Computed values of distance to the site's neighbours, substitution energy and change in volume per atom for rhenium-doped crystals

The table lists the distance to the site's neighbours, substitution energy and change in volume per atom of 7 rhenium-doped crystals, as calculated with SevenNet-l3i5 in SevenNet.

| crystal | crystal structure | defect | mean distance to neighbours (Å) | substitution energy (eV) | change in volume (%) |
|---|---|---|---|---|---|
| CrSi2 | P6_222 | Re-doped, cell of 27 atoms | 2.56 | 0.385 | 1.68 |
| RuSi | P2_13 | Re-doped, cell of 32 atoms | 2.71 | 0.639 | 0.07 |
| W2B | I4/mcm | Re-doped, cell of 24 atoms | 2.78 | 0.284 | −0.16 |
| SrTiO3 | I4/mcm | Re-doped, cell of 40 atoms | 2.68 | 9.723 | −0.52 |
| TaNO | C2/m | Re-doped, cell of 36 atoms | 2.01 | 4.746 | −0.58 |
| TaAgS3 | Cmcm | Re-doped, cell of 30 atoms | 2.52 | 2.849 | −0.75 |
| Ta2O5 | Cmmm | Re-doped, cell of 28 atoms | 1.96 | 5.444 | −0.81 |

Of all crystals listed, Re-doped CrSi2 has the largest change in volume per atom (1.68 %), while Re-doped Ta2O5 has the smallest (−0.81 %). As a general tendency, the change in volume per atom is larger where the distance to the site's neighbours is larger. The tendency does not hold for every pair. For Re-doped W2B, the distance to the site's neighbours is larger than for Re-doped CrSi2 (2.78 Å and 2.56 Å), but the change in volume per atom is smaller (−0.16 % and 1.68 %). Averaged over the 3 crystals that contain tantalum, the change in volume per atom is −0.71 %. For the remaining crystals the mean is 0.27 %. Only neutral defects are treated here, and the energies assume that atoms are exchanged with the pure elements.